Using UPET and PET-OMAD-S, we obtained the density, Young's modulus and formation energy of 12 crystals that contain carbon, listed in the table that follows.

| crystal | density (g/cm³) | Young's modulus (GPa) | formation energy (eV/atom) |
|---|---|---|---|
| Hf3W3C2N4 (P321) | 14.8 | 456.7 | -0.8622 |
| WMoSiC (Pmm2) | 10.5 | 224.8 | -0.0742 |
| TaNbCS (Imm2) | 10.1 | 354.4 | -0.7565 |
| HfTiC2 (I4_1/amd) | 9.3 | 392.1 | -0.9170 |
| GePb4C3 (P-4m2) | 9.2 | 79.5 | 1.2554 |
| Ta3Al2Si2C3 (R3m) | 9.0 | 244.6 | -0.3472 |
| TiAlWC (P-6m2) | 8.5 | 272.7 | -0.4935 |
| VMo3C2 (Pc) | 8.5 | 349.2 | -0.2993 |
| HfV5CN5 (P3m1) | 7.9 | 390.2 | -1.1692 |
| Hf3Ti2SiC6 (P31m) | 7.7 | 190.8 | -0.3677 |
| V6BC3 (Amm2) | 6.5 | 488.1 | -0.5998 |
| Si3Ge3SnC (P3m1) | 4.5 | 126.6 | 0.2026 |

The Young's modulus ranges from 79.5 GPa for GePb4C3 to 488.1 GPa for V6BC3. As a rule, though not a strict one, the formation energy decreases as the Young's modulus increases. One exception is given by V6BC3 and HfV5CN5: the Young's modulus is higher for V6BC3 (488.1 GPa) than for HfV5CN5 (390.2 GPa), while the formation energy is higher for V6BC3 (-0.5998 eV/atom) than for HfV5CN5 (-1.1692 eV/atom). Of the crystals listed, 4 contain silicon. Their Young's modulus averages 196.7 GPa, against 347.9 GPa for the remaining ones.